### Elastic constant C11, Young's modulus and maximum zone-centre phonon frequency without LO shift computed for crystals that contain selenium

Values of elastic constant C11, Young's modulus and maximum zone-centre phonon frequency without LO shift for 14 crystals that contain selenium follow. They were calculated with PBE+D3(BJ) in the unnamed code.

| crystal | structure | C11 (GPa) | Young's modulus (GPa) | max. phonon at Γ, no LO shift (cm⁻¹) |
|---|---|---|---|---|
| GaTlTeSe | P-6m2 | 58.2 | 35 | 273.29 |
| InSe | R3m | 64.0 | 38 | 222.19 |
| In8Se5S3 | P3m1 | 66.9 | 39 | 267.77 |
| Ti4Te3Se3S2 | P3m1 | 72.2 | 29 | 363.49 |
| AlSbTeSe2 | R3m | 81.2 | 46 | 302.72 |
| Bi2TeSe | P3m1 | 82.1 | 61 | 155.68 |
| Ga3InSeS3 | P3m1 | 94.1 | 48 | 336.01 |
| Ga4Se3S | P3m1 | 96.2 | 48 | 323.72 |
| Al2SeS2 | P-3m1 | 117.5 | 52 | 511.74 |
| Zr2Se3S | P-3m1 | 118.0 | 44 | 319.96 |
| Hf2Se3S | P3m1 | 124.0 | 65 | 301.39 |
| Hf3SeS5 | P3m1 | 139.6 | 67 | 326.94 |
| Mo2Se3S | P-3m1 | 196.1 | 101 | 433.05 |
| WSeS | P-6m2 | 227.8 | 113 | 424.05 |

A higher Young's modulus tends to go with a higher elastic constant C11, with some exceptions. Bi2TeSe is an exception: its Young's modulus is higher than that of Zr2Se3S (61 GPa against 44 GPa), yet its elastic constant C11 is lower (82.1 GPa against 118.0 GPa). The Young's modulus is highest for WSeS (113 GPa) and lowest for Ti4Te3Se3S2 (29 GPa).

Whether all of these crystals can be made does not follow from the calculations. Some are known only on paper.